# Computed formation energy, density and mean nearest-neighbour distance for crystals of space group P3m1 that contain carbon

For 9 crystals of space group P3m1 that contain carbon, the table gives the formation energy, density and mean nearest-neighbour distance as obtained from LDA calculations carried out with GPAW. The mean atomic mass in the table is not a result of the calculations but follows directly from the chemical formula.

| crystal | mean atomic mass (u) | formation energy (eV/atom) | density (g/cm³) | mean nearest-neighbour distance (Å) |
|---|---|---|---|---|
| Si2C | 22.7 | 0.446 | 3.14 | 2.026 |
| TiSi7C8 | 21.3 | −0.202 | 3.37 | 1.886 |
| ZrSi7C8 | 24.0 | −0.160 | 3.69 | 1.897 |
| HfSi7C8 | 29.4 | −0.168 | 4.53 | 1.897 |
| Si3Ge5Sn3C | 68.0 | 0.269 | 5.11 | 2.357 |
| TaSi3C4 | 39.2 | −0.027 | 5.85 | 1.906 |
| ZrHfCN | 73.9 | −1.444 | 10.42 | 2.268 |
| AlWMoC | 79.7 | −0.096 | 10.46 | 2.291 |
| TaWMo2C4 | 75.6 | −0.258 | 12.27 | 2.170 |

The largest mean nearest-neighbour distance in the table belongs to Si3Ge5Sn3C (2.357 Å), the smallest to TiSi7C8 (1.886 Å). On the whole, the mean atomic mass is higher where the mean nearest-neighbour distance is larger. An exception is found in Si2C and HfSi7C8, where the crystal with the larger mean nearest-neighbour distance, Si2C (2.026 Å against 1.897 Å), has the lower mean atomic mass, 22.7 u against 29.4 u. Because LDA usually gives slightly smaller volumes than measured, the densities obtained with it are slightly too high.